## Band gaps of crystals with the wurtzite structure: calculated values

Scope: 18 crystals with the wurtzite structure. Quantities: band gaps. Method: GLLB-SC, run in GPAW. The geometries used here come from an earlier relaxation with PBEsol. No calculation is needed for the mean atomic mass, which follows from the formula.

```
crystal,band gap (eV),mean atomic mass (u)
CuI,2.736,95.22
MgO,6.929,20.15
GaN,3.215,41.87
LiF,13.579,12.97
AgI,2.543,117.39
GaP,2.272,50.35
LiBr,8.523,43.42
AgH,1.416,54.44
ZnS,3.851,48.72
AlN,6.448,20.49
CdSe,1.520,95.69
MgSe,4.996,51.64
CdS,2.487,72.23
CdTe,1.502,120.00
GeC,3.632,42.32
SiGe,0.780,50.36
LiCl,10.217,21.20
BeTe,3.346,68.31
```

Crystals with a higher mean atomic mass mostly have a smaller band gap. AgI departs from the tendency relative to SiGe: a higher mean atomic mass (117.39 u against 50.36 u) with a larger band gap (2.543 eV against 0.780 eV).